The table below lists the density and volume per atom of 11 elemental crystals. All values were calculated with PBEsol+D3(BJ)+ATM in GPAW.

```
crystal        density (g/cm³)  volume per atom (Å³)
Zn (bcc)                  7.93                 13.69
Ni (bcc)                  9.38                 10.39
Sn (I4_1/amd)             7.69                 25.63
C (diamond)               3.58                  5.57
Au (bcc)                 19.30                 16.95
C (C2/m)                  2.35                  8.47
I (Cmce)                  5.81                 36.26
Cu (I4/mmm)               9.49                 11.12
Pb (diamond)              8.75                 39.33
Sn (Immm)                 7.86                 25.08
Ga (P2_1/m)               6.62                 17.50
```

The density ranges from 2.35 g/cm³ for C (C2/m) to 19.30 g/cm³ for Au. There is no discernible relation between the density and the volume per atom in these data. A crystal's density is set by the mean mass of its atoms and the volume each atom occupies. It is the mass divided by the volume. With u and Å³ as units, multiplication by 1.6605 yields g/cm³.